Below are 9 crystals of space group P4mm with their Poisson's ratio and density. All values were calculated with PET-OMat-S in UPET 0.3.1.

| crystal | Poisson's ratio | density (g/cm³) |
|---|---|---|
| NbWSi3Ge | 0.2095 | 8.201 |
| MnAlInNi | 0.2642 | 7.349 |
| CsY2AsC | 0.2720 | 3.789 |
| Nb2CrMoN2 | 0.2866 | 8.341 |
| MnFe2Co5Pt2 | 0.3100 | 11.532 |
| TaNbV2CN3 | 0.3180 | 8.840 |
| AlFeCoNi | 0.3390 | 7.068 |
| Fe2Co3Ag3 | 0.3428 | 9.135 |
| NiPdSiGe | 0.3593 | 7.940 |

The Poisson's ratio and the density seem to vary quite independently of each other in these crystals.